The values below are calculated, not measured. They give the outward shift of the neighbours and defect formation energy of 15 oxygen vacancies in crystals that contain oxygen, from PBEsol runs in VASP.

| crystal | crystal structure | defect | mean outward shift of neighbours (Å) | defect formation energy (eV) |
|---|---|---|---|---|
| ZrHfO4 | P2_1/c | O vacancy (next to 1 Hf and 2 Zr), cell of 35 atoms | 0.000 | 7.0 |
| ZrHf3O8 | I-42m | O vacancy (10-fold site), cell of 23 atoms | −0.060 | 6.1 |
| Ba3ZrTi2O9 | Cmm2 | O vacancy (next to 1 Ti and 1 Zr), cell of 29 atoms | 0.120 | 6.0 |
| ZnAl4CdO8 | F-43m | O vacancy (next to 3 Al and 1 Zn), cell of 27 atoms | −0.065 | 5.9 |
| MgAlGaO4 | R3m | O vacancy (next to 1 Ga and 3 Mg), cell of 27 atoms | −0.145 | 5.6 |
| Al2CO | P-6m2 | O vacancy, cell of 31 atoms | −0.034 | 5.6 |
| BaTiO3 | Amm2 | O vacancy (next to 1 Ti), cell of 29 atoms | 0.241 | 5.3 |
| ZrTiO4 | I-4m2 | O vacancy (next to 2 Ti and 1 Zr), −1% biaxial strain in the (001) plane, cell of 29 atoms | 0.172 | 5.3 |
| Al4Bi2O9 | Pbam | O vacancy (site 1 of 4), cell of 29 atoms | 0.070 | 4.8 |
| HfGe2SnO8 | Cmm2 | O vacancy (site 4 of 4), cell of 23 atoms | −0.042 | 4.1 |
| InFe3O6 | R3 | O vacancy (site 2 of 2), cell of 39 atoms | −0.003 | 3.2 |
| TeO2 | P4_12_12 | O vacancy, cell of 23 atoms | −0.133 | 2.7 |
| BaPbO3 | Imma | O vacancy (5-fold site), cell of 29 atoms | 0.044 | 1.8 |
| La2O3 | P-3m1 | O vacancy (4-fold site), −1% biaxial strain in the (0001) plane, cell of 29 atoms | 0.067 | 0.8 |
| Y2O3 | P-3m1 | O vacancy (4-fold site), cell of 29 atoms | 0.007 | 0.5 |

No clear pattern connects the outward shift of the neighbours with the defect formation energy in this table. The defect formation energy is highest for the O vacancy in ZrHfO4 (7.0 eV) and lowest for the O vacancy in Y2O3 (0.5 eV). The defect formation energy averages 6.1 eV over the 4 crystals that contain zirconium. Over the other crystals it averages 3.7 eV. We treat the defects as neutral. Atoms are exchanged with the pure elements in the energies given.